# Comparing minimum optical phonon frequency, maximum zone-centre phonon frequency without LO shift and mean nearest-neighbour distance across crystals that contain indium

We calculated minimum optical phonon frequency, maximum zone-centre phonon frequency without LO shift and mean nearest-neighbour distance for 12 crystals that contain indium. The method was PET-OMat-S and the program was UPET. The results are collected in the table below. Unlike the other columns, the mean atomic mass was not computed. It is simply read off from the formula.

```
crystal,structure,min. optical phonon at Γ (cm⁻¹),mean atomic mass (u),"max. phonon at Γ, no LO shift (cm⁻¹)",mean nearest-neighbour distance (Å)
Sc3InN4,P-43m,153,38.21,599.60,2.13
Y3In2N5,R-3m,69,56.64,558.07,2.41
Y5InN6,C2/m,85,53.62,545.36,2.42
BaScInSi2,Cmmm,21,70.66,448.18,2.79
LiInS2,R3m,61,46.47,389.36,2.43
Al5In2Sb5P2,Cm,36,73.95,380.95,2.57
Ga2InSbP2,Imm2,53,73.00,336.87,2.47
InAlSb2,R3m,36,96.33,295.23,2.74
YZnIn,Imma,36,89.70,209.61,2.99
In3NiCu,P3m1,83,93.34,200.05,2.66
InAuSb2,P3m1,41,138.83,161.76,2.75
In2Ag3Bi2,C2/m,24,138.74,139.59,2.99
```

For most crystals here, the mean nearest-neighbour distance and the minimum optical phonon frequency change in opposite directions. A larger mean nearest-neighbour distance usually comes with a lower minimum optical phonon frequency. The tendency does not hold everywhere. Take In3NiCu and LiInS2. The mean nearest-neighbour distance of In3NiCu is 2.66 Å and that of LiInS2 is 2.43 Å, so In3NiCu has the larger mean nearest-neighbour distance. Even so, the minimum optical phonon frequency of In3NiCu is higher than that of LiInS2, 83 cm⁻¹ compared with 61 cm⁻¹.

We should keep one limit in mind. These calculations cannot tell us whether every crystal here can actually be made, and some exist only on paper.